Here are 11 films with (001) faces with their band gap and electron affinity. These values come from PBE+D3 calculations run in CP2K.

```
crystal	crystal structure	film	band gap (eV)	electron affinity (eV)
AlNO4(001)	P2_1	7.9 Å	1.6	6.63
SnO2(001)	rutile	6.4 Å	0.7	6.25
GeO2(001)	P4_12_12	5.4 Å	2.1	5.86
TeO2(001)	P4_32_12	7.4 Å	2.9	3.74
MgZnO2(001)	–	8 Å, Zn at the surface	1.3	3.49
CaSe(001)	rock salt	14.7 Å	2.3	2.54
KI(001)	–	10 Å, K at the surface	4.1	1.72
MgO(001)	–	8 Å, Mg at the surface	3.9	1.46
Rb2KI3(001)	–	10 Å, Rb at the surface	4.0	1.44
KF(001)	rock salt	5.4 Å	5.1	0.74
Cs2KI3(001)	–	10 Å, Cs at the surface	3.5	0.74
```

Of all the entries, SnO2(001) has the smallest band gap (0.7 eV), while KF(001) has the largest (5.1 eV). As a rough rule, crystals with a larger band gap here tend to have a smaller electron affinity, though not in every case. KI(001) and Cs2KI3(001) go against the trend. The band gap is larger for KI(001) (4.1 eV versus 3.5 eV), but the electron affinity of KI(001) (1.72 eV) is larger than that of Cs2KI3(001) (0.74 eV). The mean band gap is 4.2 eV for the 4 crystals that contain potassium and 2.1 eV for all the others.